## Films with (100) faces: calculated ionisation energy and band gap

The table lists the ionisation energy and band gap of 7 films with (100) faces, as calculated with TM in VASP. The crystal structures had been relaxed with HSE06 before these calculations were made.

```
crystal          crystal structure    film  ionisation energy (eV)  band gap (eV)
CdSn4Se5(100)                 I4/m   9.3 Å                     4.4          0.628
Mg2ZnCdSe4(100)              I-42m  14.8 Å                     6.1          0.861
Sn2Te5(100)                   C2/m   5.8 Å                     4.7          1.081
Mg2ZnSe2S(100)              Cmc2_1  18.5 Å                     6.1          2.765
SrAlGaS4(100)               P4/nbm  11.0 Å                     6.4          3.045
ScZrTaO6(100)               P4_2nm   7.2 Å                     7.5          3.470
MgF2(100)                   rutile  13.9 Å                     9.6          6.453
```

Crystals with a larger band gap tend to have a higher ionisation energy as well. One exception is given by Sn2Te5(100), whose band gap (1.081 eV) is larger than that of Mg2ZnCdSe4(100) (0.861 eV) while its ionisation energy (4.7 eV) is lower than that of Mg2ZnCdSe4(100) (6.1 eV). Of all entries, MgF2(100) has the largest band gap, at 6.453 eV, while CdSn4Se5(100) has the smallest, at 0.628 eV.